The table lists 11 crystals of space group P-3m1 that contain tellurium with their shear modulus, elastic constant C13 and mean nearest-neighbour distance. We calculated these values with PET-OMat-S, using UPET 0.3.1.

| crystal | shear modulus (GPa) | C13 (GPa) | mean nearest-neighbour distance (Å) |
|---|---|---|---|
| La2TeS2 | 22 | 34 | 2.959 |
| Bi2SbTe3 | 21 | 31 | 3.212 |
| Ni5Te8 | 29 | 41 | 2.607 |
| Mg3TeSe2 | 36 | 32 | 2.814 |
| Fe2TeSe | 29 | 64 | 2.540 |
| NiCuTe2 | 22 | 65 | 2.678 |
| LiCrTe2 | 35 | 19 | 2.810 |
| Hg2PdPt3Te6 | 19 | 37 | 2.705 |
| CoPtTe2 | 25 | 81 | 2.680 |
| MnFeTe2 | 41 | 36 | 2.650 |
| W5Te8 | 37 | 56 | 2.728 |

- The elastic constant C13 reaches its maximum of 81 GPa for CoPtTe2. Its minimum, 19 GPa, belongs to LiCrTe2.
- In most cases, the crystals with a higher elastic constant C13 have a smaller mean nearest-neighbour distance.
- CoPtTe2 and Ni5Te8 run against this trend. CoPtTe2 has the higher elastic constant C13 (81 GPa against 41 GPa). Yet its mean nearest-neighbour distance is larger (2.680 Å against 2.607 Å).
- The trend likewise fails for W5Te8 and MnFeTe2. With 56 GPa against 36 GPa, W5Te8 has the higher elastic constant C13. The mean nearest-neighbour distance of W5Te8 (2.728 Å) is still larger than that of MnFeTe2 (2.650 Å).